# Crystals of four elements, density, volume per atom, formation energy and maximum atomic spin moment

I ran PBEsol calculations in VASP on 9 crystals of four elements to get their density, volume per atom, formation energy and maximum atomic spin moment. The table gives the results.

| crystal | structure | density (g/cm³) | volume per atom (Å³) | formation energy (eV/atom) | max. spin moment of an atom (μB) |
|---|---|---|---|---|---|
| MnCdFePb | P4mm | 10.27 | 17.391 | 0.507 | 3.509 |
| MnAlFeNi | F-43m | 7.19 | 11.339 | −0.279 | 2.698 |
| AlGaFe4O8 | F-43m | 5.19 | 10.247 | −1.628 | 3.822 |
| RbCeSeO | Pmm2 | 4.37 | 30.468 | −1.838 | 0.848 |
| AlGaFe2Co4 | P4/mmm | 8.27 | 11.146 | −0.300 | 2.728 |
| Mn2CuSbSe4 | Cm | 5.46 | 23.250 | −0.190 | 3.925 |
| FeCoNi5Pt | Immm | 11.20 | 11.179 | −0.048 | 2.906 |
| Eu4AgAuGe2 | P4/mmm | 9.01 | 24.364 | −0.646 | 6.487 |
| InCuSnO4 | Imma | 6.75 | 12.696 | −1.257 | 0.180 |

The highest formation energy here belongs to MnCdFePb, at 0.507 eV/atom. At the other end is RbCeSeO, with −1.838 eV/atom. I see the formation energy and the density rising together in most cases: a crystal with a higher formation energy usually has a higher density. Compare Mn2CuSbSe4 with Eu4AgAuGe2: the first has the higher formation energy (−0.190 eV/atom against −0.646 eV/atom) and still the lower density (5.46 g/cm³ against 9.01 g/cm³).